Computed transverse speed of sound and Poisson's ratio across a set of elemental crystals

Listed here are 7 elemental crystals together with their transverse speed of sound and Poisson's ratio, which were obtained from SevenNet-l3i5 calculations in SevenNet 0.13.0.

| crystal | structure | transverse speed of sound (km/s) | Poisson's ratio |
|---|---|---|---|
| Mo | bcc | 1.81 | 0.4419 |
| C | diamond | 10.42 | 0.1712 |
| Cr | bcc | 3.43 | 0.3464 |
| Ti | fcc | 1.33 | 0.4641 |
| W | bcc | 2.19 | 0.3714 |
| Y | hcp | 1.78 | 0.3409 |
| Fe | bcc | 2.65 | 0.2677 |

In most cases, a higher Poisson's ratio goes together with a lower transverse speed of sound. Compared with Y, W has a higher Poisson's ratio (0.3714 vs. 0.3409) and still a higher transverse speed of sound (2.19 km/s vs. 1.78 km/s), contrary to the trend. Across the table, the Poisson's ratio ranges from 0.1712 for C to 0.4641 for Ti.